Calculations with r2SCAN, performed in GPAW, yield the band gap and formation energy of the 10 crystals of space group R32 listed below. Unlike the other columns, the mean atomic mass is obtained from the formula and not from calculation.

```
crystal     band gap (eV)  mean atomic mass (u)  formation energy (eV/atom)
Co5Mo3              0.000                    73                        0.30
Co2Ru3Mo3           0.000                    89                        0.15
HgPbO3              0.000                    91                       -0.71
SrAl2B2Se7          2.282                    60                       -0.75
SrAl2B2S7           2.833                    32                       -1.07
Hf3Ti3N4            0.000                    74                       -1.53
TiAl2PbO6           0.967                    41                       -2.55
LaTi2BiO6           0.000                    54                       -2.82
SrAl2B2O7           5.280                    23                       -3.04
BaSc2TiO6           2.386                    37                       -3.30
```

The formation energy ranges from -3.30 eV/atom for BaSc2TiO6 to 0.30 eV/atom for Co5Mo3. The formation energy and the mean atomic mass tend to rise together across the table.

Of SrAl2B2S7 and LaTi2BiO6, it is SrAl2B2S7 that has the higher formation energy (-1.07 eV/atom, against -2.82 eV/atom for LaTi2BiO6). Its mean atomic mass, however, is lower: 32 u against 54 u. Likewise, Co5Mo3 has a higher formation energy than HgPbO3, at 0.30 eV/atom compared with -0.71 eV/atom, but the mean atomic mass of Co5Mo3 (73 u) is lower than that of HgPbO3 (91 u). Descending the group in the series SrAl2B2O7 -3.04 eV/atom, SrAl2B2S7 -1.07 eV/atom, SrAl2B2Se7 -0.75 eV/atom, the formation energy grows from each member to the next.